Calculated change in volume per atom and density of states near the Fermi level of point defects in crystals that contain copper

For 17 point defects in crystals that contain copper, the table gives the change in volume per atom and density of states near the Fermi level, as calculated with PBEsol in the unnamed plane-wave code.

```
crystal     crystal structure                                                               defect  change in volume (%)  DOS within 0.4 eV of the Fermi level (states/eV per atom)
SrCuAs               P6_3/mmc                                           Pb-doped, cell of 24 atoms                  4.86                                                       0.26
LuCu2O4                I4_1/a                                           Hg-doped, cell of 28 atoms                  3.36                                                       0.38
Al7Cu                    P2/m                                           Pb-doped, cell of 32 atoms                  3.11                                                       0.40
SrCu2O3                  Cmmm                                           Au-doped, cell of 36 atoms                  1.50                                                       0.30
Cu2Sb                  P4/nmm                                                               25% Pb                  1.33                                                       0.30
CuAsS                    Pnma                                           Pb-doped, cell of 48 atoms                  1.15                                                       0.16
Cu3SbTe4                I-42m                                           Zn-doped, cell of 32 atoms                  1.09                                                       0.39
Cu2PS4                  I-42m                                           Sb-doped, cell of 56 atoms                  0.96                                                       0.65
ZrTiCu2                    Cm                                           Li-doped, cell of 24 atoms                  0.47                                                       1.08
Ni4CuAuSn2               R-3m                                           Fe-doped, cell of 32 atoms                  0.36                                                       0.58
MgAl2Cu                  Cmcm                                           Cd-doped, cell of 48 atoms                  0.16                                                       0.27
Al3Cu2Ru                 Pmma                                           Ga-doped, cell of 24 atoms                  0.13                                                       0.32
CuAg5Sn2                   Pm                                                               10% Au                  0.03                                                       0.25
Hf2Cu                  I4/mmm  Ni-doped, −0.8% biaxial strain in the (001) plane, cell of 27 atoms                 -0.42                                                       0.57
TiAlCu2               Heusler                                           Si-doped, cell of 32 atoms                 -0.58                                                       0.49
MnCuSb                  I-4m2                                           Ge-doped, cell of 24 atoms                 -1.98                                                       0.38
Cu5Au3Sn8                P2/m                                                             12.5% Ga                 -2.25                                                       0.34
```

The change in volume per atom does not follow the density of states near the Fermi level in any clear way. The highest density of states near the Fermi level belongs to Li-doped ZrTiCu2, at 1.08 states/eV per atom. The lowest belongs to Pb-doped CuAsS, at 0.16 states/eV per atom.